## A table of density of states near the Fermi level and work function for films that contain antimony

For 14 films that contain antimony, the table gives the density of states near the Fermi level and work function. These are calculated values, obtained with WC in SIESTA 5.4.2. All calculations start from structures relaxed with PBEsol.

```json
[
  {"crystal": "NbSb2(010)", "crystal structure": "C2/m", "film": "3.6 Å", "DOS within 0.2 eV of the Fermi level (states/eV per atom)": 0.70, "work function (eV)": 4.5},
  {"crystal": "GeSb2Te4(10-11)", "crystal structure": "R-3m", "film": "7.3 Å", "DOS within 0.2 eV of the Fermi level (states/eV per atom)": 0.67, "work function (eV)": 4.8},
  {"crystal": "CaPd2SbAs(100)", "crystal structure": "–", "film": "9 Å, Sb at the surface", "DOS within 0.2 eV of the Fermi level (states/eV per atom)": 0.50, "work function (eV)": 4.1},
  {"crystal": "NiSbSe(001)", "crystal structure": "P2_13", "film": "12.1 Å", "DOS within 0.2 eV of the Fermi level (states/eV per atom)": 0.47, "work function (eV)": 4.6},
  {"crystal": "CrSb(10-10)", "crystal structure": "NiAs type", "film": "10.3 Å", "DOS within 0.2 eV of the Fermi level (states/eV per atom)": 0.45, "work function (eV)": 4.8},
  {"crystal": "Sn3Pb2Sb5(100)", "crystal structure": "–", "film": "15 Å, Pb at the surface", "DOS within 0.2 eV of the Fermi level (states/eV per atom)": 0.44, "work function (eV)": 4.0},
  {"crystal": "GaPt2Sb(100)", "crystal structure": "Pmn2_1", "film": "7.6 Å", "DOS within 0.2 eV of the Fermi level (states/eV per atom)": 0.39, "work function (eV)": 4.6},
  {"crystal": "CsRbSbCl6(111)", "crystal structure": "–", "film": "12 Å, Cs at the surface", "DOS within 0.2 eV of the Fermi level (states/eV per atom)": 0.38, "work function (eV)": 4.9},
  {"crystal": "Rb2SbCl6(111)", "crystal structure": "–", "film": "12 Å, Rb at the surface", "DOS within 0.2 eV of the Fermi level (states/eV per atom)": 0.37, "work function (eV)": 5.1},
  {"crystal": "RbKSbCl6(111)", "crystal structure": "–", "film": "12 Å, K at the surface", "DOS within 0.2 eV of the Fermi level (states/eV per atom)": 0.37, "work function (eV)": 5.3},
  {"crystal": "RbNaSbCl6(111)", "crystal structure": "–", "film": "12 Å, Na at the surface", "DOS within 0.2 eV of the Fermi level (states/eV per atom)": 0.37, "work function (eV)": 5.7},
  {"crystal": "CuAuSb(010)", "crystal structure": "Pmm2", "film": "10.5 Å", "DOS within 0.2 eV of the Fermi level (states/eV per atom)": 0.36, "work function (eV)": 4.6},
  {"crystal": "LaSb2(110)", "crystal structure": "Cmce", "film": "4.4 Å", "DOS within 0.2 eV of the Fermi level (states/eV per atom)": 0.27, "work function (eV)": 4.1},
  {"crystal": "AlSb(010)", "crystal structure": "Cm", "film": "9.6 Å", "DOS within 0.2 eV of the Fermi level (states/eV per atom)": 0.23, "work function (eV)": 4.2}
]
```

Of all the crystals listed, NbSb2(010) has the highest density of states near the Fermi level (0.70 states/eV per atom) and AlSb(010) the lowest (0.23 states/eV per atom). Across the table, the work function does not follow the density of states near the Fermi level in any obvious way.